Using r2SCAN in VASP, we calculated the effective hole mass and minimum direct gap of 14 crystals of space group P2/m, and the results are collected in the table below.

<table>
<tr><th>crystal</th><th>hole mass (mₑ)</th><th>minimum direct gap (eV)</th></tr>
<tr><td>YSc4AlN6</td><td>0.369</td><td>0.6</td></tr>
<tr><td>Y6ScBN8</td><td>0.428</td><td>0.7</td></tr>
<tr><td>Y6ScGaN8</td><td>0.421</td><td>0.8</td></tr>
<tr><td>Y3Sc2GaN6</td><td>0.429</td><td>0.8</td></tr>
<tr><td>Y3Sc2InN6</td><td>0.432</td><td>1.0</td></tr>
<tr><td>Y5InN6</td><td>0.450</td><td>1.1</td></tr>
<tr><td>TiSi3O8</td><td>1.554</td><td>1.6</td></tr>
<tr><td>BaCaMg4P4</td><td>0.423</td><td>1.7</td></tr>
<tr><td>ScAlIn2N4</td><td>0.467</td><td>1.9</td></tr>
<tr><td>Zr3SiO8</td><td>2.123</td><td>3.2</td></tr>
<tr><td>Al5InN6</td><td>0.889</td><td>4.4</td></tr>
<tr><td>Mg7ZnO8</td><td>2.361</td><td>4.7</td></tr>
<tr><td>Si3GeO8</td><td>1.258</td><td>4.8</td></tr>
<tr><td>CaBrCl</td><td>2.253</td><td>5.4</td></tr>
</table>

A larger minimum direct gap tends to go with a larger effective hole mass in this table. One pair that breaks the pattern is BaCaMg4P4 and Y3Sc2InN6. Although BaCaMg4P4 has a larger minimum direct gap (1.7 eV, compared with 1.0 eV for Y3Sc2InN6), its effective hole mass is smaller (0.423 mₑ, compared with 0.432 mₑ). A mean effective hole mass of 0.486 mₑ for the 8 crystals that contain nitrogen compares with 1.662 mₑ for all the others. Mg7ZnO8 has the largest effective hole mass in the table, 2.361 mₑ, and YSc4AlN6 the smallest effective hole mass, 0.369 mₑ.